### Band gaps of crystals of space group R3

For 8 crystals of space group R3, the band gaps were calculated with LDA. The program used was FLEUR. The table below shows the results. The mean atomic mass in the table is not a result of the calculations. It follows directly from the chemical formula.

```
crystal     mean atomic mass (u)  band gap (eV)
Fe6RuOsC8                     45           0.18
Fe3RuC4                       40           0.22
Sc2AlBiO6                     42           2.80
ScAlGaInO6                    35           3.31
Sc2AlInO6                     33           3.65
Sc2AlGaO6                     28           4.30
LuSc2AlO6                     39           4.47
YSc2AlO6                      30           4.52
```

The table shows a tendency for the mean atomic mass to decrease as the band gap increases. Some crystals do not fit this tendency. The tendency does not hold for LuSc2AlO6 and Sc2AlInO6. For LuSc2AlO6, the band gap is 4.47 eV and the mean atomic mass is 39 u. For Sc2AlInO6, they are 3.65 eV and 33 u. So LuSc2AlO6 has the larger band gap but the higher mean atomic mass.